For 9 crystals of space group P3m1, the formation energy and maximum zone-centre phonon frequency without LO shift were computed at the SevenNet-l3i5 level in SevenNet 0.13.0 and are listed here.

```
crystal      formation energy (eV/atom)  max. phonon at Γ, no LO shift (cm⁻¹)
LaY2TiO6                          -3.17                                   531
LaAlO3                            -2.78                                   729
NbMoN2                            -0.70                                   730
YGaBN3                            -0.40                                  1048
Hf3Al2W3C4                        -0.32                                   630
CdHgTeS                           -0.29                                   239
InCu7Ag2Sn2                        0.05                                   176
Si5Ge2C3                           0.08                                   819
NbGeC2                             0.27                                   700
```

The maximum zone-centre phonon frequency without LO shift was highest for YGaBN3 (1048 cm⁻¹) and lowest for InCu7Ag2Sn2 (176 cm⁻¹). Across the table, the formation energy gave no clear indication of the maximum zone-centre phonon frequency without LO shift.

The calculations did not establish that every crystal here can be made. Several are so far only on paper.